Crystals that contain tungsten compared by Debye temperature, shear modulus, volume per atom and density

Values: Debye temperature, shear modulus, volume per atom and density of 19 crystals that contain tungsten, obtained from PET-MAD-S 1.6 calculations run in UPET 0.3.1.

| crystal | elastic Debye temperature (K) | shear modulus (GPa) | volume per atom (Å³) | density (g/cm³) |
|---|---|---|---|---|
| W2SiGeO8 (C2/m) | 676.67 | 162 | 9.743 | 8.47 |
| HfWSiGeO8 (P-1) | 662.68 | 152 | 10.122 | 8.08 |
| VW2MoSi8 (P2/m) | 644.75 | 168 | 13.092 | 7.81 |
| VWN2 (P-6m2) | 615.79 | 179 | 9.402 | 11.60 |
| TaWMoSi6 (Fmm2) | 593.24 | 160 | 13.621 | 8.52 |
| W2Mo2Si5Ge3 (Pm) | 568.94 | 159 | 13.942 | 9.11 |
| WO3 (ReO3 type) | 568.02 | 118 | 13.670 | 7.04 |
| W2Si3Ge (Cm) | 537.17 | 163 | 13.755 | 10.55 |
| WMoC (P2_1/c) | 428.70 | 115 | 12.444 | 12.98 |
| Ti4Ta2WMoSi8 (Amm2) | 422.94 | 72 | 14.771 | 7.43 |
| WAs2 (Cmc2_1) | 398.61 | 105 | 17.201 | 10.74 |
| W5Si2Ge (Ima2) | 395.54 | 127 | 14.476 | 15.03 |
| Ru3WN4 (P-3m1) | 371.64 | 64 | 10.217 | 11.03 |
| WS3 (P6/mmm) | 336.57 | 40 | 27.090 | 4.29 |
| NbW3 (Cmmm) | 323.38 | 100 | 16.445 | 16.27 |
| TaVW2 (Pmmm) | 302.22 | 81 | 15.839 | 15.71 |
| Ba2MgWSe6 (Fm-3m) | 228.30 | 25 | 26.533 | 5.99 |
| WMo (R-3m) | 207.07 | 34 | 16.279 | 14.27 |
| WPbO4 (I4_1/amd) | 200.08 | 17 | 17.308 | 7.28 |

Broadly, shear modulus and Debye temperature rise together, so a higher shear modulus usually means a higher Debye temperature. W2Si3Ge goes against this: its shear modulus is higher than that of HfWSiGeO8 (163 GPa against 152 GPa), yet its Debye temperature is lower (537.17 K against 662.68 K).

Calculations of this kind leave open whether all these crystals can be made. Some are known only on paper.